Here we look at 12 crystals of space group P2_1/c that contain oxygen. For each one, the table gives the formation energy, mean nearest-neighbour distance, band gap and density, calculated with PBEsol using SIESTA 5.4.2.

```
crystal    formation energy (eV/atom)  mean nearest-neighbour distance (Å)  band gap (eV)  density (g/cm³)
RbHSO4                         -1.619                               1.5491           5.68             3.08
CsHSO4                         -1.644                               1.5775           5.72             3.47
SiSe2O6                        -1.261                               1.7829           3.49             4.11
MoO3                           -2.029                               1.7745           1.72             4.61
VOF                            -2.612                               2.0106           0.00             4.76
ZrGeO4                         -2.497                               1.9406           2.28             5.64
SrLa2SnO6                      -2.794                               2.1918           1.48             6.17
VRuO4                          -1.700                               1.9272           0.00             6.57
ZrHfO4                         -3.581                               2.0822           3.57             7.34
Bi2O3                          -1.210                               2.2253           1.94             9.43
TaNO                           -2.246                               2.0177           1.83            11.04
WO2                            -1.778                               2.0286           0.00            12.05
```

- Comparing any two crystals in the table, the one with the higher density will usually have the larger mean nearest-neighbour distance too. This is a general pattern rather than a rule without exceptions.
- One exception is given by TaNO and SrLa2SnO6, with values of density of 11.04 g/cm³ and 6.17 g/cm³ and values of mean nearest-neighbour distance of 2.0177 Å and 2.1918 Å. Here the crystal with the higher density, TaNO, has the smaller mean nearest-neighbour distance.
- Among these crystals, the density is highest for WO2, where it reaches 12.05 g/cm³. It is lowest for RbHSO4, at 3.08 g/cm³.